## A computational survey of minimum direct gap, effective hole mass and effective electron mass in crystals of three elements

This table lists 12 crystals of three elements together with their minimum direct gap, effective hole mass and effective electron mass, each computed with PBE as implemented in Quantum ESPRESSO. The crystal structures had previously been relaxed with PBEsol.

| crystal | minimum direct gap (eV) | hole mass (mₑ) | electron mass (mₑ) |
|---|---|---|---|
| In4SeS3 (Pm) | 1.44 | 0.330 | 0.226 |
| SrSb2O6 (P-31m) | 3.45 | 3.696 | 0.413 |
| Si3GeO8 (P3m1) | 4.77 | 1.792 | 0.584 |
| CaMg2As2 (P-3m1) | 1.66 | 0.239 | 0.371 |
| ZnSiN2 (R3m) | 0.74 | 0.593 | 0.230 |
| Si4GeSn (Imm2) | 0.30 | 0.157 | 0.289 |
| CdPb3Se4 (R-3m) | 0.42 | 0.229 | 0.133 |
| Al2GaN3 (Cm) | 3.29 | 0.589 | 0.267 |
| InAlSb2 (P-4m2) | 0.52 | 0.085 | 0.039 |
| Mg3Al2O6 (R3m) | 3.77 | 2.812 | 0.352 |
| HfPtSi (half-Heusler) | 2.19 | 0.423 | 1.055 |
| AlBi3O6 (R3) | 2.43 | 1.586 | 1.306 |

- Across the table, the minimum direct gap spans from 0.30 eV in Si4GeSn up to 4.77 eV in Si3GeO8.
- A larger minimum direct gap is, for the most part, accompanied by a larger effective hole mass.
- Comparing Si3GeO8 with SrSb2O6 illustrates a departure from the trend. With a minimum direct gap of 4.77 eV against 3.45 eV, Si3GeO8 might be expected to follow the pattern, yet its effective hole mass of 1.792 mₑ is smaller than the 3.696 mₑ found for SrSb2O6.